**Formation energy and density of states near the Fermi level of crystals that contain tungsten**

This brief covers 17 crystals that contain tungsten. Their formation energy and density of states near the Fermi level were calculated with r2SCAN, run in GPAW 26.7.0. The mean atomic mass column follows directly from each formula and was not calculated.

| crystal | structure | formation energy (eV/atom) | DOS within 0.2 eV of the Fermi level (states/eV per atom) | mean atomic mass (u) |
|---|---|---|---|---|
| WMoSi2C4 | P3m1 | 0.1337 | 0.426 | 48 |
| Nb3WC2N2 | Pm | -0.7669 | 0.367 | 64 |
| WMoSi3Ge | Amm2 | -0.2677 | 0.077 | 73 |
| WMoSi2Ge2 | P4mm | -0.1704 | 0.097 | 80 |
| NbWSi2 | R-3m | 0.1850 | 0.696 | 83 |
| TaNi6W | P-6m2 | -0.1566 | 0.571 | 90 |
| CoWSi | half-Heusler | -0.0223 | 1.375 | 90 |
| WP | Pnma | -0.3940 | 0.368 | 107 |
| WAs2 | C2/m | -0.0809 | 0.359 | 111 |
| TiW | R-3m | 0.2876 | 1.392 | 116 |
| WMo3 | R-3m | -0.0003 | 0.524 | 118 |
| Ta3WN2 | Imm2 | -0.7709 | 0.370 | 126 |
| Ag3W | Cu3Au type | 1.0624 | 2.079 | 127 |
| WMo | Cmmm | -0.0007 | 0.487 | 140 |
| TaAlW4Mo2 | P4/mmm | 0.0574 | 0.725 | 142 |
| CuPt2W | P4/mmm | -0.2551 | 0.428 | 159 |
| TaW | P3m1 | 0.3454 | 0.822 | 182 |

Where the density of states near the Fermi level is higher, the formation energy is mostly higher too. Compare TaNi6W with WMoSi2C4: the density of states near the Fermi level is 0.571 states/eV per atom against 0.426 states/eV per atom, so higher for TaNi6W, while the formation energy of TaNi6W is lower, -0.1566 eV/atom against 0.1337 eV/atom. A further exception is Ta3WN2 against WMoSi2Ge2. Ta3WN2 has the higher density of states near the Fermi level (0.370 states/eV per atom against 0.097 states/eV per atom), yet its formation energy, at -0.7709 eV/atom, is lower than the -0.1704 eV/atom of WMoSi2Ge2.